Here we collect 10 films that contain aluminium and list their electron affinity, mean nearest-neighbour distance, ionisation energy and surface energy. All values were calculated with PBEsol, using VASP 6.6.1.

```
crystal	crystal structure	film	electron affinity (eV)	mean nearest-neighbour distance (Å)	ionisation energy (eV)	surface energy (J/m²)
Al3Ga2As3P2(100)	Imm2	5.9 Å	5.1	2.40	5.26	0.9
Al3In2P5(11-20)	R3m	4.0 Å	3.8	2.35	5.77	0.7
ScAlGaN3(010)	Imm2	8.7 Å	2.7	2.07	4.54	1.1
Al3SbAs2(100)	Imm2	4.1 Å	3.8	2.44	5.47	0.6
AlGa2P2N(100)	Imm2	3.6 Å	4.1	2.07	5.19	0.8
AlGa2AsP2(100)	I-4m2	7.8 Å	4.3	2.35	5.29	0.8
Al6SbAs3P2(010)	Cm	12.1 Å	4.5	2.41	5.13	0.9
AlN(10-10)	P6_3/mmc	17.2 Å	2.8	1.90	4.63	2.0
Sc2AlN3(100)	Cmc2_1	10.6 Å	1.8	1.97	2.76	1.6
AlBN2(010)	Pmc2_1	5.0 Å	3.3	1.64	5.23	2.8
```

The surface energy runs from 0.6 J/m² for Al3SbAs2(100) up to 2.8 J/m² for AlBN2(010). Here mean nearest-neighbour distance and surface energy tend to go in opposite directions: where the mean nearest-neighbour distance is larger, the surface energy is mostly lower. The tendency does not hold everywhere. Take Al6SbAs3P2(010) and Al3In2P5(11-20): Al6SbAs3P2(010) has the larger mean nearest-neighbour distance, 2.41 Å against 2.35 Å, but its surface energy of 0.9 J/m² is higher than the 0.7 J/m² of Al3In2P5(11-20). If we split the table, the 5 crystals that contain nitrogen average 1.7 J/m² in surface energy, and the rest average 0.8 J/m².